Crystals that contain gallium and their maximum atomic spin moments

For 13 crystals that contain gallium we ran r2SCAN calculations in VASP 6.6.1. The table shows the resulting maximum atomic spin moments. The crystal structures had been relaxed with PBE+U before these calculations. The mean atomic mass in the table is not a calculated result. It follows directly from the formula.

| crystal | max. spin moment of an atom (μB) | mean atomic mass (u) |
|---|---|---|
| MnGa2O4 (spinel) | 4.48 | 36.9 |
| Mn2GaO4 (spinel) | 4.21 | 34.8 |
| GaCd4FeO7 (P6_3/mmc) | 4.15 | 52.9 |
| Li2Mn3GaO8 (P2/c) | 3.77 | 26.9 |
| CrGaFeO4 (Imma) | 3.59 | 34.5 |
| La3MnGa5O14 (P321) | 2.91 | 45.4 |
| CrGa3Ni2O8 (P1) | 2.88 | 36.2 |
| LiGaCoF6 (P321) | 2.78 | 27.7 |
| GaTlCo4O7 (P6_3/mmc) | 2.63 | 47.8 |
| SrGa2Ni2O7 (C2/c) | 1.90 | 38.0 |
| BaGaNiF7 (C2/c) | 1.77 | 39.9 |
| Ga2Co2SiO8 (C2/m) | 0.00 | 31.8 |
| Ca2VGaO6 (Fm-3m) | 0.00 | 29.7 |

Sorting by maximum atomic spin moment does not bring any clear order into mean atomic mass for this set.